# Calculated shear modulus and band gap of crystals that contain silicon

Table contents: shear modulus and band gap of 6 crystals that contain silicon, from r2SCAN calculations performed with VASP 6.6.1.

| crystal | structure | shear modulus (GPa) | band gap (eV) |
|---|---|---|---|
| PtSi | wurtzite | 11.07 | 0.0 |
| SiGe | NiAs type | 33.18 | 0.0 |
| TiNb2SiC4 | P3m1 | 60.89 | 0.0 |
| SiSn | wurtzite | 42.45 | 0.4 |
| Si7Ge | Amm2 | 68.01 | 0.7 |
| SiC3 | Imm2 | 278.09 | 0.9 |

A higher shear modulus is mostly accompanied by a larger band gap. Compared with SiSn, TiNb2SiC4 has a higher shear modulus (60.89 GPa against 42.45 GPa), while its band gap is smaller (0.0 eV against 0.4 eV).